For 14 crystals of space group P6_422, the formation energy, volume per atom and density were calculated in VASP at the PBEsol level and are listed in the table. Mean atomic masses come directly from the formulas, not from the calculations.

```
crystal,mean atomic mass (u),formation energy (eV/atom),volume per atom (Å³),density (g/cm³)
WSn2,140.4,0.42,19.1,12.182
LuPO4,45.0,-3.04,13.6,5.483
CO2,14.7,-0.75,8.1,3.009
VSi2,35.7,-0.59,12.5,4.760
VGa2,63.5,-0.07,14.6,7.219
NbSi2,49.7,-0.67,14.4,5.739
VSn2,96.1,0.06,19.1,8.364
MoPb2,170.1,0.67,21.5,13.115
GeO2,34.9,-1.63,16.4,3.526
CrC2,25.3,1.08,7.0,6.041
TaSi2,79.0,-0.58,14.3,9.164
VGe2,65.4,-0.26,14.2,7.635
CrPb2,155.5,0.59,24.5,10.517
SiO2,20.0,-2.88,13.9,2.400
```

The volume per atom is largest for CrPb2 and smallest for CrC2, with values of 24.5 Å³ and 7.0 Å³. The volume per atom mostly follows the mean atomic mass. A crystal whose mean atomic mass is higher usually also has a larger volume per atom. An exception appears with VGe2, whose mean atomic mass of 65.4 u exceeds that of GeO2 (34.9 u). Its volume per atom, 14.2 Å³, is nevertheless smaller than that of GeO2, 16.4 Å³.